**Point defects in crystals that contain silicon: distance to the site's neighbours and change in volume per atom**

Listed below are 10 point defects in crystals that contain silicon with their distance to the site's neighbours and change in volume per atom, as obtained from PET-MAD-S 1.6 calculations in UPET 0.3.1.

| crystal | crystal structure | defect | mean distance to neighbours (Å) | change in volume (%) |
|---|---|---|---|---|
| Si5Ge6Pb | P3m1 | 20% Bi | 2.7513 | 9.5 |
| TiSi | Cmmm | 6.25% Zr | 2.8489 | 1.5 |
| Ti2SiGe | C2/m | 14.3% As | 2.8988 | 1.5 |
| Si | Cmcm | Sb-doped, cell of 36 atoms | 2.5816 | 1.3 |
| SiGe3 | C2/m | 8.33% Al | 2.4443 | 0.6 |
| SiGe2Pb | Pmm2 | 12.5% P | 2.6015 | 0.3 |
| SiGe | Cc | 5.56% P | 2.4043 | -0.1 |
| ZrCuSiAs | P4/nmm | 12.5% Ni | 2.6617 | -0.5 |
| Si3Sn2 | R-3m | Al-doped, cell of 30 atoms | 2.5597 | -1.6 |
| Si2Ge3Sn | P3m1 | 25% B | 2.2647 | -6.1 |

The distance to the site's neighbours ranges from 2.2647 Å for Si2Ge3Sn with 25% B to 2.8988 Å for Ti2SiGe with 14.3% As. In general, a larger distance to the site's neighbours goes with a larger change in volume per atom in this table, although the relation does not hold for every pair. An exception to this tendency is ZrCuSiAs with 12.5% Ni: its distance to the site's neighbours is larger than that of SiGe3 with 8.33% Al (2.6617 Å against 2.4443 Å), yet its change in volume per atom is smaller (-0.5 % against 0.6 %). A further exception is found for Al-doped Si3Sn2 and SiGe with 5.56% P: the distance to the site's neighbours of Al-doped Si3Sn2 is larger (2.5597 Å against 2.4043 Å), yet its change in volume per atom is smaller (-1.6 % against -0.1 %).